# Crystals that contain zirconium compared by minimum direct gaps

For 9 crystals that contain zirconium, the minimum direct gaps below were calculated with PBEsol in GPAW 26.7.0 with local orbitals. Structures: relaxed with PBE before the calculations reported here. The mean atomic mass follows directly from the formula and is not a calculated value.

```
crystal,structure,mean atomic mass (u),minimum direct gap (eV)
Zr2GeO6,C222,39.01,4.591
MgZrB2O6,R-3,23.31,4.055
ZrZnB2O6,R-3,27.42,3.815
ZrO2,P2_1/c,41.07,3.445
ZrHf2O6,Immm,60.47,3.305
ZrHgB2O6,R-3,40.94,2.874
ZrSiGe2O8,P-1,32.71,1.828
ZrMoH2O6,R-3,28.52,1.667
ZrSi2C3,P6_3mc,30.57,0.577
```

The minimum direct gap ranges from 0.577 eV for ZrSi2C3 to 4.591 eV for Zr2GeO6. No clear link between mean atomic mass and minimum direct gap appears in these data.